## Calculated mean nearest-neighbour distance and density for crystals of space group P-43m

We look at 11 crystals of space group P-43m in this table. The mean nearest-neighbour distance and density were calculated with PET-MAD-S 1.6, using UPET. Mean atomic mass comes straight from the chemical formula, not from the calculations.

| crystal | mean nearest-neighbour distance (Å) | density (g/cm³) | mean atomic mass (u) |
|---|---|---|---|
| Mg3ZnO4 | 1.9714 | 3.6 | 25.3 |
| B4As3N | 1.8482 | 5.1 | 35.3 |
| Al4As3P | 2.4197 | 3.4 | 45.5 |
| Be4TeSe3 | 2.2774 | 4.5 | 50.1 |
| Zn3CdS4 | 2.3690 | 4.3 | 54.6 |
| VCu3Se4 | 2.3671 | 5.3 | 69.7 |
| Ga4BiP3 | 2.4364 | 5.3 | 72.6 |
| In4Sb3N | 2.4633 | 6.0 | 104.8 |
| Sc2Hg3Sb4 | 2.8695 | 6.7 | 131.0 |
| CdHg3Te4 | 2.8407 | 7.2 | 153.1 |
| Hg4Te3Se | 2.7660 | 7.7 | 158.0 |

Of all crystals here, Sc2Hg3Sb4 has the largest mean nearest-neighbour distance: 2.8695 Å. B4As3N has the smallest mean nearest-neighbour distance: 1.8482 Å. In most cases a larger mean nearest-neighbour distance goes with a higher mean atomic mass. Compare Al4As3P with VCu3Se4. The mean nearest-neighbour distance is 2.4197 Å for Al4As3P and 2.3671 Å for VCu3Se4. By the tendency, you would expect the opposite of what we find: the mean atomic mass of Al4As3P is lower, 45.5 u against 69.7 u.